## Table of lattice parameter a and density for crystals of space group I-4

The table lists lattice parameter a and density for 6 crystals of space group I-4, calculated with SevenNet-0+D3(BJ) in SevenNet 0.13.0. The mean atomic mass is taken from the formula, not computed.

```
crystal    mean atomic mass (u)  a (Å)  density (g/cm³)
BNO4                      14.80   4.08              2.9
SiGeSn2O8                 38.84   4.80              6.3
Gd2WSiO8                  54.53   5.11              7.5
BPS4                      28.34   5.20              2.6
InCuGeSe4                 80.98   5.67              5.4
Al2CdSe4                  68.89   5.72              4.5
```

Of all entries, Al2CdSe4 reaches the largest lattice parameter a, 5.72 Å, while BNO4 has the smallest lattice parameter a, 4.08 Å. In this table, a higher mean atomic mass usually comes with a larger lattice parameter a. Not every pair fits. Although the mean atomic mass of SiGeSn2O8 is higher than that of BPS4 (38.84 u, 28.34 u), its lattice parameter a, 4.80 Å, is smaller than the 5.20 Å of BPS4. The 3 crystals that contain oxygen have a mean lattice parameter a of 4.66 Å, the others one of 5.53 Å. Some of these crystals exist only on paper, and calculations of this kind do not show which of them can be made.